The table lists 9 crystals that contain sodium with their band gap and volume per atom. We calculate all values with LAK in VASP.

| crystal | structure | band gap (eV) | volume per atom (Å³) |
|---|---|---|---|
| NaAs | zinc blende | 0.000 | 35.20 |
| Cs2NaCl3 | P-3m1 | 5.166 | 34.15 |
| Na2MgSe2 | P-4m2 | 3.057 | 27.83 |
| NaYSe2 | R-3m | 2.510 | 26.13 |
| NaLiS | half-Heusler | 4.197 | 19.40 |
| NaLiCl2 | R-3m | 6.738 | 19.11 |
| NaNdZr2O6 | Fm-3m | 0.000 | 14.26 |
| NaSrHfNbO6 | F-43m | 3.023 | 13.50 |
| NaSbO3 | R-3 | 3.699 | 12.90 |

We find no clear link between the volume per atom and the band gap in these crystals. Group the crystals. Those that contain oxygen (3 of them) average 13.55 Å³ in volume per atom. The remaining ones average 26.97 Å³.